The table lists 12 films that contain cadmium with their minimum direct gap, electron affinity and ionisation energy, all calculated with PBE+D3(BJ) in CP2K 2026.2.

<table>
<tr><th>crystal</th><th>crystal structure</th><th>film</th><th>minimum direct gap (eV)</th><th>electron affinity (eV)</th><th>ionisation energy (eV)</th></tr>
<tr><td>CdS(10-10)</td><td>wurtzite</td><td>14.3 Å</td><td>1.373</td><td>4.531</td><td>5.905</td></tr>
<tr><td>CdSiAs2(11-20)</td><td>R3m</td><td>8.2 Å</td><td>0.542</td><td>4.389</td><td>4.731</td></tr>
<tr><td>ZnCdTeS(110)</td><td>–</td><td>9 Å, S at the surface</td><td>1.070</td><td>4.376</td><td>5.446</td></tr>
<tr><td>ZnCdTeSe(110)</td><td>–</td><td>9 Å, Se at the surface</td><td>1.271</td><td>4.163</td><td>5.434</td></tr>
<tr><td>CaCd2P2(11-20)</td><td>P-3m1</td><td>6.5 Å</td><td>0.398</td><td>4.067</td><td>4.464</td></tr>
<tr><td>CdSe(10-10)</td><td>wurtzite</td><td>3.7 Å</td><td>1.828</td><td>3.770</td><td>5.598</td></tr>
<tr><td>ZnCdSeS(11-20)</td><td>R3m</td><td>4.1 Å</td><td>2.232</td><td>3.699</td><td>5.931</td></tr>
<tr><td>SrCd2SbAs(11-20)</td><td>–</td><td>9 Å, As at the surface</td><td>0.401</td><td>3.302</td><td>3.703</td></tr>
<tr><td>SrCd2Sb2(11-20)</td><td>–</td><td>9 Å, Sb at the surface</td><td>0.608</td><td>3.300</td><td>3.908</td></tr>
<tr><td>ZnCdTe2(110)</td><td>–</td><td>9 Å, Te at the surface</td><td>1.645</td><td>3.219</td><td>4.864</td></tr>
<tr><td>SrCd2SbP(11-20)</td><td>–</td><td>9 Å, P at the surface</td><td>0.455</td><td>3.158</td><td>3.613</td></tr>
<tr><td>CaCdAsBr(11-20)</td><td>P-6m2</td><td>4.8 Å</td><td>2.026</td><td>2.812</td><td>4.838</td></tr>
</table>

Sorting by minimum direct gap roughly sorts by ionisation energy as well, in the same direction. This does not hold for CaCdAsBr(11-20) against CdS(10-10). With 2.026 eV its minimum direct gap is larger than the 1.373 eV of CdS(10-10), but its ionisation energy is lower: 4.838 eV compared with 5.905 eV. ZnCdTe2(110) and ZnCdTeS(110) also go against the trend. ZnCdTe2(110) has the larger minimum direct gap (1.645 eV against 1.070 eV), yet its ionisation energy is lower (4.864 eV against 5.446 eV). Taking only the 3 crystals that contain antimony, the mean minimum direct gap comes to 0.488 eV, against 1.376 eV for the remaining ones.